## Calculated elastic constant C44, Young's modulus, transverse speed of sound and volume per atom of crystals of space group P-3m1

The data cover 8 crystals of space group P-3m1. Their elastic constant C44, Young's modulus, transverse speed of sound and volume per atom were computed in SevenNet 0.13.0 at the SevenNet-l3i5 level.

\begin{tabular}{lrrrr}
\hline
crystal & C44 (GPa) & Young's modulus (GPa) & transverse speed of sound (km/s) & volume per atom (Å³) \\
\hline
Cu5AuSn6 & 28 & 51.1 & 1.47 & 20.00 \\
Ag8O3F & 32 & 74.0 & 1.77 & 15.01 \\
ScInCu2O4 & 20 & 103.1 & 2.66 & 13.61 \\
AlIn2Cu3O6 & 25 & 113.0 & 2.65 & 12.81 \\
MnCrAs2 & 70 & 128.8 & 2.77 & 16.33 \\
LuGa2InO6 & 95 & 191.5 & 3.18 & 12.06 \\
Hf3V3Al6C10 & 132 & 304.3 & 4.28 & 10.97 \\
Zr2TaC2N & 148 & 336.7 & 3.80 & 12.19 \\
\hline
\end{tabular}

Cu5AuSn6 has the largest volume per atom, with 20.00 Å³. Hf3V3Al6C10 has the smallest, with 10.97 Å³. A higher transverse speed of sound tends to go with a smaller volume per atom. The rule does not hold for every pair. MnCrAs2 and AlIn2Cu3O6 form an exception. The transverse speed of sound of MnCrAs2 is 2.77 km/s, against 2.65 km/s for AlIn2Cu3O6. The volume per atom of MnCrAs2 is 16.33 Å³, which is larger than the 12.81 Å³ of AlIn2Cu3O6.